**Data set: sheets that contain sulfur and their electron affinity and ionisation energy**

We consider 9 sheets that contain sulfur. For each of them, electron affinity and ionisation energy were calculated with HSE06@PBE, using GPAW. Before these calculations, all structures had been relaxed with PBEsol.

| crystal | electron affinity (eV) | ionisation energy (eV) |
|---|---|---|
| HfSnS4 | 6.0 | 7.1 |
| ZrHf2Se2S4 | 4.7 | 6.3 |
| Hf2Se3S | 4.7 | 6.0 |
| BiPS3 | 4.6 | 6.0 |
| HgBiSe2S | 4.3 | 5.6 |
| GaInS2 | 3.9 | 6.9 |
| Mo2TeS3 | 3.4 | 5.5 |
| AlHS2 | 3.1 | 6.0 |
| SnS | 2.8 | 4.7 |

A tendency appears when we sort by the electron affinity. As the electron affinity becomes larger, the ionisation energy mostly becomes higher. An exception to the trend: Hf2Se3S has a larger electron affinity than GaInS2 (4.7 eV against 3.9 eV), but a lower ionisation energy (6.0 eV against 6.9 eV). We find the same kind of exception for HgBiSe2S and AlHS2. Here HgBiSe2S has the larger electron affinity, 4.3 eV compared with 3.1 eV. Its ionisation energy should then follow the tendency. Instead, the ionisation energy of HgBiSe2S is lower, at 5.6 eV compared with 6.0 eV for AlHS2.